## Calculated band gap, elastic constant C33, elastic constant C12 and elastic constant C44 of crystals of space group P3m1 that contain nitrogen

For 6 crystals of space group P3m1 that contain nitrogen I computed the band gap, elastic constant C33, elastic constant C12 and elastic constant C44 with r2SCAN+rVV10 in the unnamed plane-wave code. The table gives the results.

```
crystal  band gap (eV)  C33 (GPa)  C12 (GPa)  C44 (GPa)
AlGaPN           0.000        280         85      54.18
YScInN3          1.523        363        114      97.56
AlGa5N6          2.615        406        138      99.92
GaAlN2           3.393        407        139     105.86
YAlInN3          1.969        410        151     100.27
YGaInN3          1.677        370        160      84.46
```

Crystals with a larger band gap mostly have a higher elastic constant C44 as well. AlGa5N6 and YAlInN3 go against this. AlGa5N6 has the larger band gap of the two (2.615 eV against 1.969 eV), but its elastic constant C44 of 99.92 GPa is lower than the 100.27 GPa of YAlInN3.